### Drude plasma energy and density of states near the Fermi level for crystals of space group Cmcm

I calculated the Drude plasma energy and density of states near the Fermi level for 8 crystals of space group Cmcm with r2SCAN, using the unnamed code, and list the results below.

| crystal | Drude plasma energy (eV) | DOS within 0.2 eV of the Fermi level (states/eV per atom) |
|---|---|---|
| KSn | 2.5 | 0.45 |
| CaGe | 2.9 | 0.35 |
| ZrSi | 3.6 | 0.26 |
| ScSi | 4.0 | 0.48 |
| TaSi2 | 4.6 | 0.37 |
| NbP | 4.8 | 0.48 |
| HfB | 5.1 | 0.42 |
| NbC | 5.3 | 0.34 |

The Drude plasma energy and the density of states near the Fermi level do not follow each other in any clear way here.